Comparing formation energy and mean nearest-neighbour distance in crystals that contain germanium

This table collects calculated values for 12 crystals that contain germanium. The properties shown are formation energy and mean nearest-neighbour distance, and every value comes from PBE calculations in the unnamed code.

\begin{tabular}{lrr}
\hline
crystal & formation energy (eV/atom) & mean nearest-neighbour distance (Å) \\
\hline
Ge3Sb4 (Fd-3m) & 0.297 & 2.75 \\
Al4GeC2 (R3m) & 0.120 & 2.14 \\
Ga13Ge2 (R-3m) & 0.062 & 2.46 \\
Ge6SnSe7 (I4/mmm) & -0.233 & 2.71 \\
VSiGe (F222) & -0.260 & 2.52 \\
ZrCo6Ge6 (P6/mmm) & -0.322 & 2.46 \\
TiTa3Si6Ge2 (C2) & -0.400 & 2.57 \\
Si3GeO8 (P4/mmm) & -1.341 & 2.00 \\
In4Si3GeO14 (R-3m) & -1.966 & 1.90 \\
Mg4Ti2SiGeO12 (R3) & -2.642 & 1.90 \\
ZrHfSiGeO8 (Pm) & -2.661 & 1.80 \\
YScSiGeO7 (P1) & -2.868 & 1.78 \\
\hline
\end{tabular}

The crystal with the highest formation energy is Ge3Sb4 (0.297 eV/atom), and the one with the lowest formation energy is YScSiGeO7 (-2.868 eV/atom). There is a tendency in the table: where the mean nearest-neighbour distance is larger, the formation energy is usually higher as well. It is a tendency, not a strict law, so some crystals may not follow it. One exception is given by TiTa3Si6Ge2 and Al4GeC2, with values of mean nearest-neighbour distance of 2.57 Å and 2.14 Å and values of formation energy of -0.400 eV/atom and 0.120 eV/atom. Here the crystal with the larger mean nearest-neighbour distance, TiTa3Si6Ge2, has the lower formation energy. On average, the formation energy is -2.296 eV/atom for the 5 crystals that contain oxygen and -0.105 eV/atom for all the others. Calculations like these cannot show whether all of the crystals can be made, and some of them have so far existed only on paper.